Computed Young's modulus and electron mean free path at 300 K of crystals of space group P6_3/mmc

This table covers 10 crystals of space group P6_3/mmc. Its columns show the Young's modulus and electron mean free path at 300 K. Each value is the result of a calculation with PBEsol, done in the unnamed plane-wave code.

```json
[
  {"crystal": "Ag3Pt", "Young's modulus (GPa)": 124, "electron mean free path at 300 K (nm)": 41.2},
  {"crystal": "Cu3Sn", "Young's modulus (GPa)": 125, "electron mean free path at 300 K (nm)": 15.0},
  {"crystal": "Hf2InN", "Young's modulus (GPa)": 241, "electron mean free path at 300 K (nm)": 8.4},
  {"crystal": "Nb2Al3Pt", "Young's modulus (GPa)": 271, "electron mean free path at 300 K (nm)": 16.5},
  {"crystal": "Ta2Al3Ir", "Young's modulus (GPa)": 287, "electron mean free path at 300 K (nm)": 3.9},
  {"crystal": "Ti3InN2", "Young's modulus (GPa)": 295, "electron mean free path at 300 K (nm)": 3.1},
  {"crystal": "Ti3AlN2", "Young's modulus (GPa)": 327, "electron mean free path at 300 K (nm)": 4.1},
  {"crystal": "TiNb2AlC2", "Young's modulus (GPa)": 330, "electron mean free path at 300 K (nm)": 9.9},
  {"crystal": "HfNbN2", "Young's modulus (GPa)": 371, "electron mean free path at 300 K (nm)": 2.2},
  {"crystal": "OsB2", "Young's modulus (GPa)": 494, "electron mean free path at 300 K (nm)": 4.0}
]
```

The electron mean free path at 300 K ranges from 2.2 nm for HfNbN2 up to 41.2 nm for Ag3Pt. Sort the crystals by Young's modulus, and the electron mean free path at 300 K mostly falls as you go. TiNb2AlC2 and Ta2Al3Ir go against the trend. The Young's modulus is 330 GPa for TiNb2AlC2 and 287 GPa for Ta2Al3Ir. But the electron mean free path at 300 K is 9.9 nm for TiNb2AlC2 and 3.9 nm for Ta2Al3Ir, so it is longer for TiNb2AlC2. OsB2 breaks the pattern too when set beside Ti3InN2. It has the higher Young's modulus of the two, 494 GPa against 295 GPa. Its electron mean free path at 300 K of 4.0 nm is still longer than the 3.1 nm found for Ti3InN2. 4 crystals in the table contain nitrogen. Their mean electron mean free path at 300 K is 4.5 nm. For the rest, it is 15.1 nm. Similar Young's modulus does not mean similar electron mean free path at 300 K. Ag3Pt and Cu3Sn show this, with a Young's modulus of 124 GPa and 125 GPa but an electron mean free path at 300 K of 41.2 nm and 15.0 nm.